**Sheets that contain bromine: calculated ionisation energy and band gap**

For 15 sheets that contain bromine I computed ionisation energy and band gap at the LDA level in GPAW. The table gives the values.

```
crystal                   form  ionisation energy (eV)  band gap (eV)
MgBr2             single layer                     7.5           4.80
Mg4I3Br5          single layer                     6.5           3.83
ZnBr2             single layer                     7.0           3.39
ZnCd3Br8          single layer                     7.2           3.30
CdBr2     parallel, Br over Cd                     7.2           2.98
LuSBr             single layer                     6.8           2.57
PbBr2             single layer                     7.0           2.56
CuBr              single layer                     5.4           1.61
BiSBr             single layer                     6.7           1.52
GaSBr             single layer                     6.4           1.28
HfBr2             single layer                     4.4           0.76
ZrBr2             single layer                     4.5           0.59
SbSBr             single layer                     6.0           0.53
CrSBr             single layer                     5.7           0.35
TiBr2             single layer                     4.5           0.30
```

The highest ionisation energy in the table belongs to MgBr2 (7.5 eV), the lowest to HfBr2 (4.4 eV). The ionisation energy and the band gap tend to rise together: a higher ionisation energy usually comes with a larger band gap. This does not hold for PbBr2 and Mg4I3Br5. Although PbBr2 has the higher ionisation energy (7.0 eV against 6.5 eV), its band gap of 2.56 eV is smaller than that of Mg4I3Br5, 3.83 eV. Another exception concerns CrSBr and HfBr2: CrSBr has the higher ionisation energy (5.7 eV against 4.4 eV), yet its band gap is smaller than that of HfBr2 (0.35 eV against 0.76 eV).